The table below lists the change in volume per atom and distance to the site's neighbours of 6 point defects in crystals that contain selenium, all calculated with r2SCAN+rVV10 in the unnamed plane-wave code.

```
crystal  crystal structure                      defect  change in volume (%)  mean distance to neighbours (Å)
InCuSe2              I-42d  Sb-doped, cell of 32 atoms                 4.594                            2.834
InSe                 P-6m2  Cd-doped, cell of 32 atoms                -0.883                            2.667
Cu3PSe4             Pmn2_1  Cd-doped, cell of 32 atoms                 2.976                            2.646
Rh3Se8                 R-3  Ga-doped, cell of 33 atoms                 1.097                            2.594
Se                  P3_121                    5.56% Ge                -5.418                            2.485
W2TeSe3               P3m1   P-doped, cell of 24 atoms                -1.531                            2.411
```

In terms of distance to the site's neighbours, the table spans from P-doped W2TeSe3, at 2.411 Å, up to Sb-doped InCuSe2, at 2.834 Å. Crystals with a larger change in volume per atom tend to have a larger distance to the site's neighbours as well. Among the departures from this tendency is Cd-doped Cu3PSe4. Its change in volume per atom of 2.976 % exceeds the -0.883 % of Cd-doped InSe, whereas its distance to the site's neighbours (2.646 Å) is smaller than the 2.667 Å found for Cd-doped InSe.